The following table gives 9 crystals of four elements together with their densities of states near the Fermi level, as obtained from SCAN calculations run in VASP. Before these calculations, the structures had been relaxed with another method, PBEsol. Unlike the other columns, the mean atomic mass needs no calculation of this kind, since it is fixed by the formula.

```
crystal             DOS within 0.2 eV of the Fermi level (states/eV per atom)  mean atomic mass (u)
Ba2TiNbO6 (Fm-3m)                                                       0.221                    51
HfTiVN3 (P3m1)                                                          0.464                    53
TiAl2BiO6 (R32)                                                         0.293                    41
RbSn2PCl6 (P4/mmm)                                                      1.407                    57
Al3NiPtRh (P4mm)                                                        0.342                    73
HfTaNbSi3 (I4mm)                                                        0.564                    89
LaFe2BiO6 (R32)                                                         0.330                    56
MgInAu2Sn (P-6m2)                                                       0.333                   130
SrAg4BiAs (R3m)                                                         0.159                   115
```

Of all the crystals in the table, RbSn2PCl6 has the highest density of states near the Fermi level, at 1.407 states/eV per atom, and SrAg4BiAs the lowest density of states near the Fermi level, at 0.159 states/eV per atom. We looked for a connection between mean atomic mass and density of states near the Fermi level in these data but found none that is clear. Although the mean atomic mass is almost equal for RbSn2PCl6 (57 u) and LaFe2BiO6 (56 u), their density of states near the Fermi level differs clearly, 1.407 states/eV per atom against 0.330 states/eV per atom.